**Calculated ionisation energy, minimum direct gap and electron affinity for films that contain hafnium**

Values of ionisation energy, minimum direct gap and electron affinity for 11 films that contain hafnium. They were calculated in Quantum ESPRESSO 7.5 with PBEsol.

```
crystal           crystal structure                    film  ionisation energy (eV)  minimum direct gap (eV)  electron affinity (eV)
HfWO4(100)                     P2_1                   9.8 Å                    4.55                      0.4                    4.21
Y2HfGeO7(010)                    Cm                   4.6 Å                    4.96                      3.3                    1.77
Hf3Se2O4(100)                     –  8 Å, Se at the surface                    5.69                      0.8                    4.90
HfO2(110)                         –  11 Å, O at the surface                    5.71                      3.9                    1.89
Hf3Sn3Se4O8(010)                  –  7 Å, Se at the surface                    5.79                      0.9                    5.26
HfSnS4(010)                      Pc                   6.3 Å                    6.18                      0.9                    5.37
ZrHfO4(001)                       –   8 Å, O at the surface                    6.37                      3.4                    2.97
Hf3Ge2O10(001)                    –  8 Å, Ge at the surface                    7.05                      2.6                    4.47
MgHf2O5(010)                   Cmcm                  10.3 Å                    7.11                      3.5                    3.65
HfSiO4(100)                  P4/nbm                   7.5 Å                    7.53                      4.1                    3.46
HfGeO4(001)                  I4_1/a                  10.4 Å                    7.59                      4.0                    3.81
```

The minimum direct gap follows the ionisation energy in most cases. A higher ionisation energy tends to mean a larger minimum direct gap. An example that breaks the trend is Hf3Ge2O10(001), whose ionisation energy of 7.05 eV is higher than the 5.71 eV of HfO2(110), but whose minimum direct gap of 2.6 eV is smaller than the 3.9 eV of HfO2(110). For HfO2(110) and Hf3Sn3Se4O8(010), the ionisation energy is close (5.71 eV, 5.79 eV). The minimum direct gap is 3.9 eV for HfO2(110) and 0.9 eV for Hf3Sn3Se4O8(010). The minimum direct gap of HfSiO4(100) is 4.1 eV, the largest here. The minimum direct gap of HfWO4(100) is 0.4 eV, the smallest here.